The calculations used WC as implemented in FLEUR. They were carried out for 10 crystals that contain indium. The table gives the resulting minimum direct gaps. Before these calculations, all structures were relaxed with PBEsol. The mean atomic mass is not a result of the calculations. It follows from the formula.

| crystal | structure | minimum direct gap (eV) | mean atomic mass (u) |
|---|---|---|---|
| Sc3Al2InN6 | Cm | 1.2 | 32 |
| Y5InN6 | C2/m | 1.3 | 54 |
| InBN2 | R3m | 0.8 | 38 |
| AlIn3As2P2 | Cm | 0.5 | 73 |
| RbCaInP2 | P-4m2 | 1.0 | 60 |
| GaInAsP | P3m1 | 0.2 | 73 |
| LiInO2 | I4_1/amd | 2.5 | 38 |
| YGa2InN4 | R3m | 1.3 | 50 |
| K2NaInF6 | Fm-3m | 5.5 | 33 |
| CuInS2 | P3m1 | 0.4 | 61 |

Crystals with a larger minimum direct gap mostly have a lower mean atomic mass. Compare Y5InN6 with InBN2. Y5InN6 has the larger minimum direct gap of the two, 1.3 eV against 0.8 eV. Its mean atomic mass is still higher, 54 u against 38 u. This pair is an exception. LiInO2 and Sc3Al2InN6 likewise contradict the tendency. Of the two, LiInO2 has the larger minimum direct gap (2.5 eV versus 1.2 eV). The mean atomic mass of LiInO2 (38 u) is still higher than that of Sc3Al2InN6 (32 u).